## Crystals that contain fluorine compared by maximum atomic spin moments

These 9 crystals that contain fluorine are listed with their maximum atomic spin moments, which we calculated with r2SCAN in VASP 6.6.1. We used structures already relaxed with PBE+U and did not relax them again. The mean atomic mass column comes from the formula alone, not from the calculations.

```
crystal             mean atomic mass (u)  max. spin moment of an atom (μB)
V3O7F (Cmmm)                       25.80                              0.00
LiGaNiF6 (P-31c)                   27.70                              1.79
KCo3F10 (Pma2)                     28.99                              3.19
KGaNiF6 (Imma)                     31.28                              1.76
CsK3V2F12 (P-4m2)                  32.23                              0.96
RbInNi2F10 (Pmma)                  36.26                              2.12
BaSrCo2F8 (P2_1/m)                 41.23                              2.74
CaFeHgF6 (P-31c)                   45.61                              4.26
KMn2Tl2F7 (I4/mmm)                 57.56                              4.59
```

On the whole, the crystals with a larger maximum atomic spin moment are also the ones with a higher mean atomic mass. LiGaNiF6 breaks this: its maximum atomic spin moment is larger than that of CsK3V2F12, 1.79 μB against 0.96 μB, yet its mean atomic mass is lower, 27.70 u against 32.23 u. Looking at maximum atomic spin moment, the range runs from 0.00 μB for V3O7F up to 4.59 μB for KMn2Tl2F7.

Calculations like these do not tell us whether all of these crystals can actually be made. Some of them exist only on paper.